# Calculated volume per atom and minimum direct gap of crystals that contain tin

Shown below are 10 crystals that contain tin with their volume per atom and minimum direct gap. All values were calculated with r2SCAN using the unnamed plane-wave code.

| crystal | volume per atom (Å³) | minimum direct gap (eV) |
|---|---|---|
| Si4SnC5 (Cm) | 11.312 | 1.70 |
| InAgSnO4 (Pmc2_1) | 13.168 | 0.52 |
| CaZr2SnO6 (P4/mmm) | 14.075 | 3.09 |
| Zn2Cd3Sn3O8 (C2) | 14.991 | 1.28 |
| MoSiSn (P3_212) | 16.431 | 0.49 |
| SnO2 (P3_221) | 16.728 | 2.43 |
| MgCu2SnS4 (I-4) | 20.601 | 0.67 |
| Si7Sn (Cm) | 21.733 | 0.74 |
| PtSnS4 (Imma) | 22.263 | 1.40 |
| ZrSnS3 (R3m) | 26.335 | 1.79 |

Among these crystals, the minimum direct gap is largest for CaZr2SnO6 and smallest for MoSiSn, at 3.09 eV and 0.49 eV respectively. There is no obvious connection here between the minimum direct gap and the volume per atom.